Below you'll find the density and lattice parameter a of 8 crystals of space group Im-3 that contain antimony. Everything was calculated in UPET 0.3.1 at the PET-OMAD-S level. Just to be clear, the mean atomic mass comes from the formula, not from the calculations.

| crystal | mean atomic mass (u) | density (g/cm³) | a (Å) |
|---|---|---|---|
| LaOs4Sb12 | 138.9 | 9.735 | 9.3040 |
| YOs4Sb12 | 135.9 | 9.549 | 9.2975 |
| SrOs4Sb12 | 135.9 | 9.448 | 9.3289 |
| CaOs4Sb12 | 133.1 | 9.289 | 9.3171 |
| IrSb3 | 139.4 | 9.270 | 9.2789 |
| LaRu4Sb12 | 117.9 | 8.380 | 9.2614 |
| RhSb3 | 117.0 | 7.852 | 9.2523 |
| CoSb3 | 106.1 | 7.758 | 8.9893 |

SrOs4Sb12 has the largest lattice parameter a here, 9.3289 Å. At the other end is CoSb3, with 8.9893 Å. Roughly speaking, crystals with a larger lattice parameter a tend to have a higher density too. SrOs4Sb12 and LaOs4Sb12 don't follow the trend. The lattice parameter a of SrOs4Sb12 is 9.3289 Å, that of LaOs4Sb12 9.3040 Å, yet SrOs4Sb12 has the lower density: 9.448 g/cm³ against 9.735 g/cm³. CaOs4Sb12 and YOs4Sb12 don't follow it either: CaOs4Sb12 has the larger lattice parameter a, 9.3171 Å to 9.2975 Å for YOs4Sb12, but a density of 9.289 g/cm³, which is lower than the 9.549 g/cm³ of YOs4Sb12. Averaged over the 4 crystals that contain osmium, lattice parameter a comes to 9.3119 Å. For all the others it's 9.1955 Å.